Collected below are the outward shift of the neighbours, maximum shift of a host atom and defect formation energy of 9 oxygen vacancies in crystals that contain oxygen, obtained from MACE-MPA-0 calculations carried out with MACE.

```
crystal      crystal structure                                               defect  mean outward shift of neighbours (Å)  max. shift of a host atom (Å)  defect formation energy (eV)
HfSiO4                    Cmmm  O vacancy (next to 1 Hf and 2 Si), cell of 23 atoms                                  0.31                           0.47                           5.6
Ba2TaBiO6                  R-3                          O vacancy, cell of 39 atoms                                 −0.03                           0.52                           4.5
Al2H2SO3                     –     O vacancy (site 3 of 3), sheet, cell of 31 atoms                                 −0.97                           1.03                           4.4
MgGa4CdO8                F-43m  O vacancy (next to 1 Cd and 3 Ga), cell of 27 atoms                                 −0.11                           0.64                           4.2
Ga2CdO4                 spinel                          O vacancy, cell of 27 atoms                                 −0.08                           0.59                           4.1
GeSnO4                  Pmn2_1           O vacancy (next to 3 Sn), cell of 23 atoms                                  0.02                           0.18                           4.1
Mg2BiSb3O12               Cmm2            O vacancy (site 2 of 6), cell of 35 atoms                                  0.21                           0.28                           2.9
LaCu7O12                  Im-3                          O vacancy, cell of 39 atoms                                  0.04                           0.19                           1.0
MgO                      Pm-3n                          O vacancy, cell of 23 atoms                                  0.05                           0.05                           0.9
```

The largest maximum shift of a host atom in the table, 1.03 Å, belongs to the O vacancy in Al2H2SO3, whereas the O vacancy in MgO has the smallest, 0.05 Å. Crystals with a larger outward shift of the neighbours tend to have a smaller maximum shift of a host atom. A comparison of the O vacancy in HfSiO4 with the O vacancy in GeSnO4 runs the other way. With 0.31 Å against 0.02 Å, the outward shift of the neighbours of the O vacancy in HfSiO4 is larger, while its maximum shift of a host atom, 0.47 Å against 0.18 Å, is larger.

Here the defects carry no charge, and the energies assume that atoms are exchanged with the pure elements.